# Table of elastic constant C11, longitudinal speed of sound, lattice parameter a and bulk modulus for crystals of space group Im-3

The table lists 7 crystals of space group Im-3. For each, it gives the elastic constant C11, longitudinal speed of sound, lattice parameter a and bulk modulus. All values were calculated with SevenNet-0 in SevenNet.

```
crystal,C11 (GPa),longitudinal speed of sound (km/s),a (Å),bulk modulus (GPa)
PdSb3,87.3,3.330,9.527,64.0
TiAl12,102.4,6.109,7.575,77.4
NiSb3,106.0,3.675,9.229,75.8
TaAl12,115.5,5.574,7.601,85.8
CoSb3,119.7,3.813,9.130,81.5
FeSb3,125.1,3.791,9.139,79.0
RhSb3,127.5,3.912,9.377,87.7
```

TiAl12 has the highest longitudinal speed of sound in the table, at 6.109 km/s. PdSb3 has the lowest, at 3.330 km/s. There is an inverse trend here. Where the lattice parameter a is larger, the longitudinal speed of sound is mostly lower. Not every pair fits. RhSb3 has the larger lattice parameter a, 9.377 Å compared with 9.139 Å for FeSb3. Its longitudinal speed of sound, 3.912 km/s, is higher than the 3.791 km/s of FeSb3.